Crystals of space group C2/m: lattice parameter c, net spin moment per atom and mean nearest-neighbour distance

Here are the calculated lattice parameter c, net spin moment per atom and mean nearest-neighbour distance of 11 crystals of space group C2/m. Method: optB88-vdW, run in SIESTA.

| crystal | c (Å) | net moment per atom (μB) | mean nearest-neighbour distance (Å) |
|---|---|---|---|
| CrPS4 | 6.1220 | 0.500 | 2.150 |
| TaNbV2O8 | 4.6884 | 0.321 | 1.998 |
| ZnCu2Cl6 | 5.9486 | 0.217 | 2.448 |
| Ti2NbMoO8 | 4.7531 | 0.178 | 1.989 |
| Ta5CrC6 | 5.4346 | 0.172 | 2.200 |
| Zr5VN6 | 6.4316 | 0.145 | 2.244 |
| MnBiS3 | 6.7093 | 0.000 | 2.443 |
| MnCl2 | 5.7819 | 0.000 | 2.545 |
| MnBiTe3 | 6.9368 | 0.000 | 2.807 |
| MnPS3 | 6.7592 | 0.000 | 2.181 |
| FePS3 | 6.6451 | 0.000 | 2.157 |

For the 4 crystals that contain manganese, the net spin moment per atom averages 0.000 μB. The remaining crystals average 0.219 μB. Crystals with a larger lattice parameter c mostly have a smaller net spin moment per atom. The trend fails for CrPS4 and Ti2NbMoO8. CrPS4 has the larger lattice parameter c of the two, 6.1220 Å against 4.7531 Å. Still, its net spin moment per atom is larger, at 0.500 μB against 0.178 μB.